## Crystals of space group P6_3mc that contain selenium, with elastic constant C33 and density

Given below are elastic constant C33 and density of 8 crystals of space group P6_3mc that contain selenium, as calculated with rev-vdW-DF2 using VASP.

```
crystal  C33 (GPa)  density (g/cm³)
Al2TeSe       33.0            3.831
GeSe          29.8            5.235
Ga2TeSe       33.4            5.150
SnSe          28.0            5.637
MoTeSe        52.0            7.356
PbSe          23.0            7.433
NbTeSe        56.0            6.761
In2TeSe       32.4            5.458
```

Of all entries, PbSe has the highest density (7.433 g/cm³) and Al2TeSe the lowest (3.831 g/cm³). The elastic constant C33 and the density appear unrelated here. Similar elastic constant C33 does not imply similar density, as shown by Al2TeSe (33.0 GPa, 3.831 g/cm³) and In2TeSe (32.4 GPa, 5.458 g/cm³).